Crystals that contain sulfur: computed mean nearest-neighbour distance and Debye temperature

Listed are 10 crystals that contain sulfur with their mean nearest-neighbour distance and Debye temperature, all calculated with PBEsol as implemented in GPAW. The calculations cover crystals that may never have been made. They do not show which of them can be prepared.

```
crystal            mean nearest-neighbour distance (Å)  elastic Debye temperature (K)
ZnBeS2 (P6_3mc)                                   2.16                         466.05
Zn2BeSeS2 (P3m1)                                  2.23                         369.26
HfSO (P2_13)                                      2.24                         364.63
ZnAg2SiS4 (I-4)                                   2.26                         265.51
Zn4TeS3 (P3m1)                                    2.35                         303.39
AlCd2AgS4 (I-42m)                                 2.36                         246.66
AlAgS2 (P3m1)                                     2.40                         354.26
ZrSnS4 (I-4)                                      2.41                         147.06
In2TeS (Pmn2_1)                                   2.67                         191.74
Sn3Se2S (Immm)                                    2.91                         261.05
```

Among these crystals, the largest mean nearest-neighbour distance belongs to Sn3Se2S and the smallest mean nearest-neighbour distance to ZnBeS2. Where the Debye temperature is higher, the mean nearest-neighbour distance is mostly smaller. The tendency does not hold for AlAgS2 and ZnAg2SiS4. With a higher Debye temperature (354.26 K against 265.51 K), AlAgS2 still has a larger mean nearest-neighbour distance (2.40 Å against 2.26 Å). A close Debye temperature, 265.51 K against 261.05 K, does not give ZnAg2SiS4 and Sn3Se2S a close mean nearest-neighbour distance, which is 2.26 Å against 2.91 Å.